The band gaps of crystals that contain oxygen

For 10 crystals that contain oxygen, we calculated the band gaps with PBE+D3(BJ) in CP2K, and the results are listed in the table. Keep in mind that the structures were not relaxed with the same method: the relaxation was done with r2SCAN. One column is not a result of the calculations at all: the mean atomic mass is given by the formula.

```
crystal        structure  band gap (eV)  mean atomic mass (u)
CaH2CClO3           C2/m           3.60                    17
Si2N2O            Cmc2_1           5.14                    20
K2O         antifluorite           1.92                    31
Ca4P2O            I4/mmm           1.23                    34
GeO2            fluorite           0.00                    35
GeO2              P6_222           3.29                    35
Zn2CuAs2O8           P-1           2.08                    36
InCu3O2             Pmma           0.00                    56
In3Cu5O4              Cm           0.00                    61
Ag2BiO3             Pnn2           0.81                    79
```

If we split the table, the 3 crystals that contain copper average 0.69 eV in band gap, and the rest average 2.28 eV. Here band gap and mean atomic mass tend to go in opposite directions: where the band gap is larger, the mean atomic mass is mostly lower. The tendency does not hold everywhere. Take GeO2 (P6_222) and K2O: GeO2 (P6_222) has the larger band gap, 3.29 eV against 1.92 eV, but its mean atomic mass of 35 u is higher than the 31 u of K2O. Here is a further case. Compare Zn2CuAs2O8, whose band gap is 2.08 eV, with Ca4P2O, whose band gap is 1.23 eV. Although Zn2CuAs2O8 has the larger band gap, its mean atomic mass of 36 u is higher than the 34 u found for Ca4P2O.